# Films with (11-20) faces that contain sulfur: calculated mean nearest-neighbour distance and band gap

Using PBEsol in GPAW, we computed the mean nearest-neighbour distance and band gap of 10 films with (11-20) faces that contain sulfur. The table summarizes what came out.

```
crystal,crystal structure,film,mean nearest-neighbour distance (Å),band gap (eV)
ZnSiCS(11-20),R3m,6.6 Å,1.9508,1.121
LiGaS2(11-20),P3m1,7.6 Å,2.2516,1.987
Zn2TeS(11-20),R3m,8.1 Å,2.3565,1.862
MgCdSeS(11-20),R3m,4.2 Å,2.4280,2.613
Zr2HfS6(11-20),P-3m1,7.0 Å,2.4532,0.736
Mg2TeS(11-20),–,"9 Å, S at the surface",2.4943,2.703
Ge3TeSeS(11-20),P3m1,9.9 Å,2.5219,0.543
Ge2SnSe2S(11-20),P3m1,4.0 Å,2.5274,1.062
Cd3TeSeS(11-20),P3m1,4.3 Å,2.5388,1.988
NaBiS2(11-20),R-3m,8.0 Å,2.6209,1.776
```

The band gap and the mean nearest-neighbour distance of these crystals do not follow each other in any clear way. Of the crystals listed, NaBiS2(11-20) has the largest mean nearest-neighbour distance (2.6209 Å) and ZnSiCS(11-20) has the smallest mean nearest-neighbour distance (1.9508 Å).